## Calculated longitudinal speed of sound, bulk modulus, maximum zone-centre phonon frequency without LO shift and volume per atom of crystals that contain sulfur

Listed in the table are the longitudinal speed of sound, bulk modulus, maximum zone-centre phonon frequency without LO shift and volume per atom of 9 crystals that contain sulfur, computed with PET-OMat-S using the UPET 0.3.1 code.

\begin{tabular}{lrrrrr}
\hline
crystal & structure & longitudinal speed of sound (km/s) & bulk modulus (GPa) & max. phonon at Γ, no LO shift (cm⁻¹) & volume per atom (Å³) \\
\hline
BeCd2Se2S & Imm2 & 4.1 & 54.34 & 464.09 & 23.8 \\
Mg2AlCuS4 & I-42m & 6.1 & 65.48 & 410.69 & 20.8 \\
Al2CdS4 & spinel & 5.8 & 79.76 & 408.13 & 19.9 \\
Mg2ZrSnS6 & R3 & 5.4 & 67.43 & 333.12 & 21.6 \\
MgZnCd2S4 & Pm & 4.6 & 55.87 & 322.93 & 23.9 \\
BaCu2S3 & Cmcm & 3.5 & 42.99 & 307.32 & 21.0 \\
ZnCd3S4 & P-43m & 4.4 & 56.76 & 281.78 & 24.5 \\
CdHg2S3 & Imm2 & 3.4 & 50.12 & 267.81 & 26.7 \\
LaS & rock salt & 4.6 & 77.71 & 251.34 & 25.4 \\
\hline
\end{tabular}

If you sort the table by bulk modulus, you will find that a higher bulk modulus generally means a higher longitudinal speed of sound. LaS and Mg2AlCuS4 are an example that does not fit. Although the bulk modulus of LaS is higher (77.71 GPa, versus 65.48 GPa for Mg2AlCuS4), its longitudinal speed of sound is lower (4.6 km/s, versus 6.1 km/s).